The table below lists the band gap and surface energy of 11 films that contain oxygen, all calculated with PBEsol in FLEUR.

| crystal | crystal structure | film | band gap (eV) | surface energy (J/m²) |
|---|---|---|---|---|
| CdO(110) | rock salt | 11.7 Å | 0.000 | 1.36 |
| Ce2O3(0001) | P-3m1 | 11.9 Å | 0.000 | 0.81 |
| Rh2O3(0001) | R-3c | 9.2 Å | 0.423 | 1.49 |
| MgO(110) | rock salt | 7.4 Å | 1.953 | 2.34 |
| MnO(001) | rock salt | 4.3 Å | 0.000 | 0.61 |
| Lu2O3(0001) | P-3m1 | 5.7 Å | 3.290 | 0.89 |
| ZrHfO4(010) | Pmmn | 7.1 Å | 3.471 | 1.11 |
| Ga2O3(0001) | R-3c | 13.4 Å | 2.793 | 1.08 |
| Bi2TeO2(101) | I4/mmm | 3.8 Å | 0.967 | 0.43 |
| ZnO(001) | rock salt | 17.1 Å | 0.809 | 0.77 |
| In2O3(0001) | R-3c | 9.7 Å | 1.433 | 1.17 |

Between the surface energy and the band gap there is no clear relation in this table.